# Substitution energy, change in volume per atom and distance to the site's neighbours across nitrogen-doped crystals that contain oxygen

Below are substitution energy, change in volume per atom and distance to the site's neighbours of 12 nitrogen-doped crystals that contain oxygen, calculated with MACE-MPA-0 using MACE.

```
crystal,crystal structure,defect,substitution energy (eV),change in volume (%),mean distance to neighbours (Å)
In2PO5,P-1,"N-doped, cell of 32 atoms",3.815,-1.41,1.5788
CsOs2O6,Fd-3m,"N-doped, cell of 36 atoms",2.061,0.20,1.7846
HfGeO4,I4_1/a,"N-doped, cell of 24 atoms",4.811,0.73,1.8041
Sr2TiRuO6,P4/mmm,"N-doped, cell of 40 atoms",2.348,0.10,1.8185
Cu7AgO4,P2/m,"N-doped, cell of 24 atoms",2.708,-0.10,1.8297
AlGaO3,Cm,"N-doped, cell of 30 atoms",4.703,0.65,1.8393
GeO2,P4_2/mnm,"N-doped, cell of 24 atoms",4.384,0.60,1.8839
TiIrO4,Cmmm,"N-doped, cell of 24 atoms",3.377,0.43,1.9330
LaTi2BiO6,R32,"N-doped, cell of 30 atoms",1.701,-0.11,2.0107
Mg3ZnO4,Pm-3m,"N-doped, cell of 32 atoms",5.128,0.54,2.1132
Zr3O,R-3c,"N-doped, cell of 32 atoms",2.173,-0.31,2.2608
LaGd3O6,Pm,"N-doped, cell of 30 atoms",4.679,0.35,2.8556
```

The change in volume per atom and the substitution energy tend to move together: larger change in volume per atom, higher substitution energy. N-doped CsOs2O6 and N-doped In2PO5 go against this: N-doped CsOs2O6 has the larger change in volume per atom (0.20 % vs −1.41 %), yet its substitution energy is lower (2.061 eV vs 3.815 eV).

Split the table: the 3 crystals that contain titanium average 2.475 eV in substitution energy, the others 3.829 eV. The highest substitution energy belongs to N-doped Mg3ZnO4 (5.128 eV) and the lowest to N-doped LaTi2BiO6 (1.701 eV).